Band gaps of crystals that contain scandium

The table lists band gaps for 7 crystals that contain scandium, calculated with PBE0+D3(BJ) in the unnamed plane-wave code. The crystal structures were relaxed beforehand with PBEsol. The column for mean atomic mass is derived from the composition alone.

<table>
<tr><th>crystal</th><th>structure</th><th>mean atomic mass (u)</th><th>band gap (eV)</th></tr>
<tr><td>ScInN2</td><td>R-3m</td><td>47</td><td>3.8</td></tr>
<tr><td>ScInN2</td><td>Fd-3m</td><td>47</td><td>3.6</td></tr>
<tr><td>YSc3Al4In4N12</td><td>P3m1</td><td>40</td><td>3.6</td></tr>
<tr><td>YScAl2In2N6</td><td>Pm</td><td>42</td><td>3.5</td></tr>
<tr><td>Sc3In2N5</td><td>C2/m</td><td>43</td><td>3.3</td></tr>
<tr><td>ScInN2</td><td>Imma</td><td>47</td><td>2.5</td></tr>
<tr><td>ScInN2</td><td>P4/mmm</td><td>47</td><td>2.3</td></tr>
</table>

Band gap ranges from 2.3 eV for ScInN2 (P4/mmm) to 3.8 eV for ScInN2 (R-3m). From these data, no systematic connection between band gap and mean atomic mass can be stated.